## A table of maximum atomic spin moment and degree of spin polarisation near the Fermi level for crystals of three elements

Here we look at 15 crystals of three elements. Their maximum atomic spin moment and degree of spin polarisation near the Fermi level were calculated with PBE, using GPAW, and are given in the table. The structures we used were relaxed beforehand with a different method, PBEsol. Unlike the other columns, the mean atomic mass is taken from the formula and not from the calculations.

| crystal | structure | mean atomic mass (u) | max. spin moment of an atom (μB) | degree of spin polarisation (%) |
|---|---|---|---|---|
| CeAlSn | I4_1md | 95.27 | 0.8 | 83.42 |
| Co2NiPd | P2_1/m | 70.74 | 1.8 | 67.45 |
| Li6FePb2 | P-62m | 56.88 | 2.7 | 64.78 |
| BiFeO3 | R3m | 62.56 | 2.7 | 58.61 |
| Fe2Ni3Pt3 | Pmmm | 109.13 | 3.0 | 57.86 |
| CoNiPt2 | I-4m2 | 126.95 | 1.8 | 55.45 |
| FeCoNi | Pmm2 | 57.82 | 2.6 | 54.84 |
| Mn2ZnAl | P4/mmm | 50.56 | 2.5 | 46.00 |
| GaCo3Cu4 | P3m1 | 62.59 | 1.7 | 43.45 |
| AlNi6Cu | P4/mmm | 55.34 | 0.5 | 40.80 |
| CoCuRu | P3m1 | 74.52 | 1.3 | 22.66 |
| Fe2CoPt5 | P4/mmm | 143.25 | 3.1 | 21.90 |
| FeNi3B4 | Cm | 34.40 | 0.5 | 21.80 |
| FePd6Pt | P4/mmm | 111.18 | 3.2 | 20.60 |
| Ti3CrN4 | Pm-3m | 31.45 | 2.1 | 6.54 |

Looking at the degree of spin polarisation near the Fermi level, the two ends are CeAlSn (83.42 %) and Ti3CrN4 (6.54 %). The mean atomic mass and the degree of spin polarisation near the Fermi level do not seem to be connected in any clear way here. Fe2Ni3Pt3 (109.13 u) and FePd6Pt (111.18 u) hardly differ in mean atomic mass. Their degrees of spin polarisation near the Fermi level, however, are 57.86 % and 20.60 %.